### Mean nearest-neighbour distance and density results for crystals of space group Pm-3m

For 12 crystals of space group Pm-3m, the mean nearest-neighbour distance and density were calculated at the LDA level in SIESTA. The results are tabulated below. No calculation was needed for the mean atomic mass, which followed from the formula.

```
crystal,mean atomic mass (u),mean nearest-neighbour distance (Å),density (g/cm³)
Ca3MgF8,24.71,2.2149,3.44
Zn4Te3Se,90.41,2.7550,7.18
Mg4Se3S,45.77,2.6854,3.93
Sc3AlC,34.77,2.3994,3.32
Ca4Se3O,51.65,2.8041,3.89
Mg3CdO4,31.17,2.1819,4.98
Ca3PbO,68.69,2.5633,5.37
Ba3PbO,127.04,2.9044,6.83
ZnCd3O4,58.33,2.2830,8.14
Sc3InC,52.34,2.4164,4.89
Li4BrCl3,26.75,2.5361,2.72
Sr3PbO,97.21,2.7352,6.26
```

As a rule, where the mean atomic mass was higher, the mean nearest-neighbour distance was larger too. Ca3PbO and Ca4Se3O went against this trend. Ca3PbO had the higher mean atomic mass of the two (68.69 u against 51.65 u), yet its mean nearest-neighbour distance was smaller: 2.5633 Å against 2.8041 Å.

Comparing ZnCd3O4 with Mg4Se3S gave one more exception. For ZnCd3O4, the mean atomic mass was higher (58.33 u as opposed to 45.77 u), whereas the mean nearest-neighbour distance was smaller (2.2830 Å as opposed to 2.6854 Å). Ba3PbO came out with the largest mean nearest-neighbour distance, 2.9044 Å. At the other end, Mg3CdO4 gave 2.1819 Å.